### Computed net spin moment per atom, surface energy, mean nearest-neighbour distance and work function of selected films that contain copper

Listed are 7 films that contain copper together with their net spin moment per atom, surface energy, mean nearest-neighbour distance and work function. The values were calculated in the unnamed code with PBEsol.

\begin{tabular}{lrrrrrr}
\hline
crystal & crystal structure & film & net moment per atom (μB) & surface energy (J/m²) & mean nearest-neighbour distance (Å) & work function (eV) \\
\hline
Ni3Cu(111) & Cu3Au type & 10.1 Å & 0.38 & 2.2 & 2.44 & 5.2 \\
CoCu3(11-20) & R-3m & 5.0 Å & 0.42 & 2.1 & 2.39 & 4.5 \\
CoCu2Ag(11-20) & P-6m2 & 3.9 Å & 0.45 & 1.6 & 2.43 & 4.5 \\
TaCo2Cu(11-20) & P3m1 & 5.3 Å & 0.61 & 1.9 & 2.40 & 4.5 \\
Nd2CuO4(100) & I4/mmm & 5.8 Å & 0.79 & 1.2 & 2.10 & 3.3 \\
CoCu(11-20) & WC type & 7.4 Å & 0.84 & 2.4 & 2.36 & 4.5 \\
Co2Ni2Cu(10-11) & R-3m & 8.5 Å & 0.94 & 2.7 & 2.38 & 4.7 \\
\hline
\end{tabular}

At the upper end of the net spin moment per atom values stands Co2Ni2Cu(10-11), with 0.94 μB. At the lower end stands Ni3Cu(111), with 0.38 μB. Crystals with a larger net spin moment per atom tend, on the whole, to have a smaller mean nearest-neighbour distance. The tendency does not hold for Co2Ni2Cu(10-11) and Nd2CuO4(100). With a net spin moment per atom of 0.94 μB, Co2Ni2Cu(10-11) exceeds Nd2CuO4(100) (0.79 μB) in this respect, but its mean nearest-neighbour distance of 2.38 Å is larger than that of Nd2CuO4(100), which is 2.10 Å.